### On the density of states near the Fermi level and work function of films with (10-10) faces

We consider here 8 films with (10-10) faces, whose density of states near the Fermi level and work function were computed with r2SCAN+SOC in the unnamed plane-wave code and are listed in the table that follows. The crystal structures had previously been relaxed with PBEsol.

| crystal | crystal structure | film | DOS within 0.2 eV of the Fermi level (states/eV per atom) | work function (eV) |
|---|---|---|---|---|
| PtTe2(10-10) | CdI2 type | 10.5 Å | 0.3 | 4.92 |
| TaNbC2(10-10) | P-3m1 | 10.8 Å | 0.4 | 4.59 |
| HfTi2N3(10-10) | P-3m1 | 7.9 Å | 0.4 | 4.10 |
| ZrHf2C3(10-10) | P-3m1 | 11.3 Å | 0.4 | 3.86 |
| NbMoAs2(10-10) | P-3m1 | 11.5 Å | 0.5 | 4.65 |
| TiMoN2(10-10) | P-3m1 | 7.4 Å | 0.6 | 4.22 |
| Zr2NbC2N(10-10) | P-3m1 | 5.6 Å | 0.6 | 3.79 |
| CaLi2(10-10) | – | 11 Å, Ca at the surface | 0.7 | 2.81 |

- The extremes of density of states near the Fermi level are found in CaLi2(10-10) (0.7 states/eV per atom) and PtTe2(10-10) (0.3 states/eV per atom).
- The work function and the density of states near the Fermi level broadly move in opposite directions: where the one is larger, the other is usually lower.
- The tendency does not hold for NbMoAs2(10-10) and HfTi2N3(10-10). Although the work function of NbMoAs2(10-10) is larger (4.65 eV as against 4.10 eV), its density of states near the Fermi level of 0.5 states/eV per atom is higher than the 0.4 states/eV per atom of HfTi2N3(10-10).
- ZrHf2C3(10-10) and Zr2NbC2N(10-10) have almost the same work function (3.86 eV and 3.79 eV), but clearly different densities of states near the Fermi level: 0.4 states/eV per atom and 0.6 states/eV per atom.